### Calculated mean nearest-neighbour distance, formation energy and maximum zone-centre phonon frequency without LO shift for crystals that contain lead

The mean nearest-neighbour distance, formation energy and maximum zone-centre phonon frequency without LO shift of 16 crystals that contain lead were calculated with PET-OMat-S, using UPET, and are collected in the table.

```
crystal,mean nearest-neighbour distance (Å),formation energy (eV/atom),"max. phonon at Γ, no LO shift (cm⁻¹)"
AgPb (CsCl type),3.17,0.08,70.71
Sn2Pb3Te3Se2 (Imm2),3.11,-0.41,132.38
TaPbTe3 (P6_3/mmc),2.97,-0.10,168.93
Ag2Pb (antifluorite),2.92,0.26,111.01
Ge3Sn3Pb4 (Imm2),2.79,0.19,203.23
Mg2PtPb (P6_3/mmc),2.74,-0.36,285.88
CrCoIrPb (F-43m),2.73,0.37,193.11
HfNiPb (half-Heusler),2.69,-0.31,204.02
Sn2Pb3S7 (I4/mmm),2.63,-0.22,337.25
ZnSnPbCl6 (P312),2.61,-1.19,244.43
Ni2CuPb (P3m1),2.60,0.20,195.36
Ru4Ge3Pb (R3),2.52,0.02,262.62
Mg5PbS6 (P3m1),2.50,-1.22,380.33
TiPbAsN (P3m1),2.33,-0.43,576.48
Si3Pb5C4 (Pm),2.09,0.83,1670.65
LiTiPbH6 (F-43m),1.93,0.08,1562.09
```

- Among the entries, the highest maximum zone-centre phonon frequency without LO shift belongs to Si3Pb5C4, at 1670.65 cm⁻¹, and the lowest to AgPb, at 70.71 cm⁻¹.
- The data show a tendency for the maximum zone-centre phonon frequency without LO shift to be lower in crystals whose mean nearest-neighbour distance is larger.
- Mg2PtPb and Ni2CuPb depart from this tendency. Mg2PtPb has the larger mean nearest-neighbour distance (2.74 Å against 2.60 Å), yet its maximum zone-centre phonon frequency without LO shift (285.88 cm⁻¹) is higher than that of Ni2CuPb (195.36 cm⁻¹).